Distance to the site's neighbours, maximum atomic spin moment, change in volume per atom and substitution energy for a set of gallium-doped crystals

All distance to the site's neighbours, maximum atomic spin moment, change in volume per atom and substitution energy values in the following table come from PBE calculations in VASP. The table covers 6 gallium-doped crystals.

<table>
<tr><th>crystal</th><th>crystal structure</th><th>defect</th><th>mean distance to neighbours (Å)</th><th>max. spin moment of an atom (μB)</th><th>change in volume (%)</th><th>substitution energy (eV)</th></tr>
<tr><td>MgVAs2</td><td>P6_3/mmc</td><td>Ga-doped, cell of 32 atoms</td><td>2.743</td><td>0.8</td><td>−0.179</td><td>1.06</td></tr>
<tr><td>Cs2PbCl6</td><td>Fm-3m</td><td>Ga-doped, cell of 36 atoms</td><td>2.388</td><td>0.1</td><td>−1.656</td><td>0.09</td></tr>
<tr><td>CoCl2</td><td>I-42d</td><td>Ga-doped, cell of 30 atoms</td><td>2.244</td><td>2.3</td><td>1.025</td><td>−0.71</td></tr>
<tr><td>Li2VAlO4</td><td>P2/m</td><td>Ga-doped, cell of 32 atoms</td><td>2.024</td><td>1.8</td><td>1.250</td><td>3.06</td></tr>
<tr><td>Si3GeO8</td><td>C2</td><td>Ga-doped, cell of 24 atoms</td><td>1.832</td><td>0.1</td><td>2.689</td><td>5.69</td></tr>
<tr><td>SiO2</td><td>P3_121</td><td>Ga-doped, cell of 27 atoms</td><td>1.828</td><td>0.2</td><td>3.966</td><td>5.61</td></tr>
</table>

The distance to the site's neighbours ranges from 1.828 Å for Ga-doped SiO2 up to 2.743 Å for Ga-doped MgVAs2. In most cases, the crystals whose distance to the site's neighbours is larger are those whose change in volume per atom is smaller. Compare Ga-doped MgVAs2 with Ga-doped Cs2PbCl6: with distance to the site's neighbours values of 2.743 Å and 2.388 Å, the distance to the site's neighbours of Ga-doped MgVAs2 is larger. Its change in volume per atom, however, is larger, at −0.179 % against −1.656 %. If I take only the 3 crystals that contain oxygen, the mean distance to the site's neighbours is 1.895 Å. Without them it is 2.458 Å.

Each defect is neutral, and its energy counts atoms as exchanged with the pure elements.